The values in this table were calculated, not taken from elsewhere: volume per atom, formation energy and density for 14 crystals of space group P3m1 that contain nitrogen, from PET-MAD-S 1.6+D3(BJ) runs in UPET. The mean atomic mass was not a result of the calculations but followed from the formula.

| crystal | volume per atom (Å³) | formation energy (eV/atom) | density (g/cm³) | mean atomic mass (u) |
|---|---|---|---|---|
| AlBPN | 11.349 | -0.8815 | 3.028 | 20.7 |
| Al5GaN6 | 10.471 | -1.5271 | 3.815 | 24.1 |
| Al2PN | 14.717 | -0.8585 | 2.791 | 24.7 |
| ScAl2Ga3N6 | 11.431 | -1.2080 | 4.747 | 32.7 |
| Al2GaP2N | 16.680 | -0.5856 | 3.313 | 33.3 |
| YAlGaN3 | 10.574 | -1.1220 | 5.958 | 37.9 |
| AlGaInN3 | 12.271 | -0.7605 | 5.718 | 42.3 |
| Ga7InN8 | 11.767 | -0.6188 | 6.306 | 44.7 |
| Ga2PN | 15.342 | -0.3590 | 4.990 | 46.1 |
| GaIn3N4 | 14.377 | -0.2482 | 6.789 | 58.8 |
| In2PN | 19.992 | -0.1006 | 5.702 | 68.7 |
| TiPbN2 | 16.689 | -0.6701 | 7.042 | 70.8 |
| ZrPbN2 | 19.507 | -0.7485 | 6.947 | 81.6 |
| HfPbN2 | 19.171 | -0.8002 | 8.959 | 103.4 |

Crystals with a larger volume per atom mostly had a higher mean atomic mass as well. Al2PN and YAlGaN3 did not fit this. The volume per atom of Al2PN was larger (14.717 Å³ against 10.574 Å³), but its mean atomic mass was lower, 24.7 u against 37.9 u.